**Computed values: volume per atom and density of crystals of space group P2_1**

This table holds calculated volume per atom and density for 10 crystals of space group P2_1. The method was MACE-MPA-0, run in MACE. The mean atomic mass comes from the formula alone. No calculation is needed for it.

<table>
<tr><th>crystal</th><th>volume per atom (Å³)</th><th>mean atomic mass (u)</th><th>density (g/cm³)</th></tr>
<tr><td>CsPH2O4</td><td>15.632</td><td>28.74</td><td>3.1</td></tr>
<tr><td>SiGe</td><td>19.749</td><td>50.36</td><td>4.2</td></tr>
<tr><td>CrMoSi2</td><td>13.840</td><td>51.03</td><td>6.1</td></tr>
<tr><td>CoNiSi2</td><td>10.920</td><td>43.45</td><td>6.6</td></tr>
<tr><td>Mn2SiGe</td><td>12.552</td><td>52.65</td><td>7.0</td></tr>
<tr><td>CoNiSiGe</td><td>11.740</td><td>54.59</td><td>7.7</td></tr>
<tr><td>CoPdSiGe</td><td>13.536</td><td>66.52</td><td>8.2</td></tr>
<tr><td>HfWO4</td><td>11.771</td><td>71.05</td><td>10.0</td></tr>
<tr><td>CoPtSiGe</td><td>14.036</td><td>88.68</td><td>10.5</td></tr>
<tr><td>Ru2SiPb</td><td>16.635</td><td>109.36</td><td>10.9</td></tr>
</table>

For SiGe, the volume per atom is 19.749 Å³. No other crystal here reaches that. At the other end stands CoNiSi2, with 10.920 Å³. No clear trend links the volume per atom to the density in these crystals.

The density depends only on mass and volume per atom. It is the mean atomic mass divided by the volume per atom. In u and Å³, the factor 1.6605 turns this into g/cm³. In the series CoNiSiGe 11.740 Å³, CoPdSiGe 13.536 Å³, CoPtSiGe 14.036 Å³, one element changes, going down a group. The volume per atom rises at each step. Of the crystals listed, 4 contain cobalt. Their volume per atom averages 12.558 Å³, against 15.030 Å³ for the others.